Crystals of space group I4/mmm that contain nickel: computed mean nearest-neighbour distance and minimum optical phonon frequency

The following table holds the mean nearest-neighbour distance and minimum optical phonon frequency of 6 crystals of space group I4/mmm that contain nickel. All values come from calculations with HSE06 in the unnamed plane-wave code.

| crystal | mean nearest-neighbour distance (Å) | min. optical phonon at Γ (cm⁻¹) |
|---|---|---|
| NbAl5Ni2 | 2.48 | 150 |
| MnCo5Ni2 | 2.55 | 128 |
| InNi3 | 2.57 | 155 |
| InNi2Cu | 2.59 | 148 |
| NiAuSn | 2.68 | 61 |
| InNiSn | 2.70 | 65 |

The minimum optical phonon frequency spans from 61 cm⁻¹ for NiAuSn to 155 cm⁻¹ for InNi3. Sorting by mean nearest-neighbour distance, we find that the minimum optical phonon frequency mostly falls as the mean nearest-neighbour distance rises. InNi3 departs from this tendency. Its mean nearest-neighbour distance is larger than that of NbAl5Ni2 (2.57 Å against 2.48 Å), but its minimum optical phonon frequency is higher (155 cm⁻¹ against 150 cm⁻¹).